**Calculated minimum direct gap, electron affinity and ionisation energy of films that contain tin**

The following table holds calculated values. It gives the minimum direct gap, electron affinity and ionisation energy for 11 films that contain tin. The calculations used HSE06 in VASP 6.6.1. The geometries come from an earlier relaxation with r2SCAN, a separate method.

| crystal | crystal structure | film | minimum direct gap (eV) | electron affinity (eV) | ionisation energy (eV) |
|---|---|---|---|---|---|
| ThPdSn(110) | half-Heusler | 9.5 Å | 0.5 | 3.204 | 3.7 |
| SnPbTe2(110) | P4/mmm | 12.7 Å | 1.1 | 3.395 | 4.5 |
| BeSnSb2(110) | I-42d | 14.9 Å | 0.8 | 4.399 | 4.8 |
| GeSn4Te4Se(11-20) | R3m | 8.7 Å | 1.2 | 3.860 | 4.9 |
| Si2Ge3Sn(100) | Pmn2_1 | 8.1 Å, H-capped | 1.8 | 3.105 | 4.9 |
| ZnSnSb2(110) | I-42d | 4.4 Å | 1.4 | 4.138 | 5.2 |
| ZnSnAs2(110) | I-42d | 8.3 Å | 1.4 | 4.168 | 5.2 |
| GeSn(001) | Pmma | 6.2 Å, H-capped | 1.4 | 3.941 | 5.3 |
| Sn3N4(0001) | P6_3/m | 6.9 Å | 0.9 | 4.939 | 5.8 |
| SnO2(0001) | P3_221 | 6.3 Å | 3.0 | 5.988 | 8.9 |
| Li2SnF6(10-10) | P-31m | 8.7 Å | 7.9 | 2.681 | 10.6 |

Li2SnF6(10-10) has the largest minimum direct gap in the table, at 7.9 eV. ThPdSn(110) has the smallest, at 0.5 eV. Where the minimum direct gap is larger, the ionisation energy is usually higher too. Compare Si2Ge3Sn(100) with Sn3N4(0001). The minimum direct gap is larger for Si2Ge3Sn(100) (1.8 eV against 0.9 eV). The ionisation energy is lower for Si2Ge3Sn(100) (4.9 eV against 5.8 eV). This runs against the tendency.